## Calculated elastic constant C33 and transverse speed of sound of crystals that contain phosphorus

What follows is a table of 7 crystals that contain phosphorus with their elastic constant C33 and transverse speed of sound, each value calculated with PET-MAD-S 1.6+D3(BJ) in UPET.

```
crystal     structure  C33 (GPa)  transverse speed of sound (km/s)
B2PN            P-4m2     505.08                             7.973
CaAlPO         P6_3mc     128.12                             4.279
AlGa2P3          P3m1     168.97                             3.702
AlGa4P5           R3m     169.19                             3.602
Ga3In2As4P        R3m     130.29                             2.555
LiIn3P2Te2      P-4m2      56.34                             1.987
Li2AgPSe4       I-42m      42.80                             1.756
```

The highest transverse speed of sound belongs to B2PN and the lowest transverse speed of sound belongs to Li2AgPSe4, with values of 7.973 km/s and 1.756 km/s. The transverse speed of sound follows the elastic constant C33 fairly well, in the sense that crystals whose elastic constant C33 is higher mostly have a higher transverse speed of sound too. AlGa4P5 and CaAlPO go against the trend. With an elastic constant C33 of 169.19 GPa, AlGa4P5 lies above CaAlPO at 128.12 GPa, while its transverse speed of sound is lower, at 3.602 km/s against 4.279 km/s.